### Computed maximum shift of a host atom and defect formation energy for a set of point defects in crystals that contain nitrogen

Below are 10 point defects in crystals that contain nitrogen. For each one, UPET calculations at the PET-OMat-S level give the maximum shift of a host atom and defect formation energy shown.

```
crystal  crystal structure                                      defect  max. shift of a host atom (Å)  defect formation energy (eV)
Nb4CN3                Fmm2   N vacancy (site 2 of 2), cell of 23 atoms                          0.025                         3.955
GaAlN2                 R3m         Ga-on-Al antisite, cell of 28 atoms                          0.057                         1.839
Sc3InN4               Pmmm   N vacancy (site 1 of 3), cell of 31 atoms                          0.074                         3.974
TiN              NiAs type                Ti vacancy, cell of 47 atoms                          0.075                         0.982
Sc2InN3             I4/mmm         In-on-Sc antisite, cell of 30 atoms                          0.083                         4.538
Ba3LiN            P6_3/mmc                Li vacancy, cell of 29 atoms                          0.089                         0.192
Zr3NbN4             I4/mmm  Zr vacancy (site 3 of 3), cell of 31 atoms                          0.117                         2.768
ZrHf3N4               Imm2  Hf vacancy (site 1 of 2), cell of 39 atoms                          0.131                         3.531
Ta5NbN6                 Cm  Ta vacancy (site 4 of 4), cell of 23 atoms                          0.160                         3.353
AlIn3N4                R3m   N vacancy (site 3 of 4), cell of 31 atoms                          0.161                         1.657
```

The In-on-Sc antisite in Sc2InN3 has the highest defect formation energy in the table, 4.538 eV, and the Li vacancy in Ba3LiN has the lowest, 0.192 eV. This set of crystals shows no clear link between defect formation energy and maximum shift of a host atom. All defects are neutral, and their energies refer to atoms exchanged with the pure elements.